### Calculated distance to the site's neighbours and change in volume per atom of point defects in crystals that contain tantalum

The table below lists the distance to the site's neighbours and change in volume per atom of 10 point defects in crystals that contain tantalum, all calculated with r2SCAN in VASP.

| crystal | crystal structure | defect | mean distance to neighbours (Å) | change in volume (%) |
|---|---|---|---|---|
| Ta3CN2 | R32 | Bi-doped, cell of 24 atoms | 2.486 | 3.6 |
| Ta4NbC5 | C2/m | Ti-doped, cell of 30 atoms | 2.215 | -0.5 |
| TaVO5 | Pnma | Ti-doped, cell of 28 atoms | 1.801 | 1.4 |
| TaNb2Ru2W | P4mm | Bi-doped, cell of 24 atoms | 2.839 | 1.4 |
| TaNb3V2N6 | P3m1 | 16.7% W | 2.168 | -0.5 |
| Ta3Au | Pm-3n | Pt-doped, cell of 32 atoms | 2.893 | -0.3 |
| HfTaAlC | P-3m1 | O-doped, cell of 32 atoms | 2.248 | -0.3 |
| TaCrAlC | P-3m1 | 25% Ti | 2.076 | -0.7 |
| CaTaAlO5 | C2/c | Ge-doped, cell of 32 atoms | 1.760 | 0.7 |
| TaWMo2P4 | Amm2 | 8.33% S | 2.470 | 0.0 |

The distance to the site's neighbours ranges from 1.760 Å for Ge-doped CaTaAlO5 up to 2.893 Å for Pt-doped Ta3Au. In this table the change in volume per atom and the distance to the site's neighbours do not seem to be related in any clear way. The mean distance to the site's neighbours is 2.028 Å for the 3 crystals that contain aluminium and 2.410 Å for all other crystals in the table.